Computed lattice parameter a and density of crystals of space group P3m1 that contain nitrogen

AM05 calculations in SIESTA gave the lattice parameter a and density listed here for 19 crystals of space group P3m1 that contain nitrogen. The mean atomic mass was derived from the formula alone.

```
crystal	a (Å)	mean atomic mass (u)	density (g/cm³)
NbMoN2	2.8698	54	8.82
TiMoCN	2.9034	42	7.04
ZrTiNbN3	3.1026	46	7.18
ScInN2	3.5431	47	5.22
AlBN2	2.8533	16	3.31
HfTiNbN3	3.0953	60	9.56
YScGaN3	3.2415	41	5.82
AlGa5N6	3.1822	38	5.61
Ga3InAsN3	3.4722	55	6.01
HfTiVN3	3.0429	53	9.03
TaWN	3.0365	126	16.61
YScAlN3	3.1871	34	4.97
GaBN2	2.8800	27	5.22
Zr3Hf2TaN6	3.1113	75	10.85
ScBN2	3.0417	21	3.48
AlAsN2	3.1301	32	3.91
AlMoN2	2.9898	38	5.65
NbWCN	2.9042	76	11.89
ScGaN2	3.3705	36	4.59
```

The lattice parameter a and the density did not follow each other in any clear way here. Crystals that contain scandium, 5 in all, averaged 3.2768 Å in lattice parameter a, against 3.0410 Å for the remaining ones. With a lattice parameter a of 3.0429 Å, HfTiVN3 was close to ScBN2 at 3.0417 Å. In density, however, the two stood apart, at 9.03 g/cm³ and 3.48 g/cm³.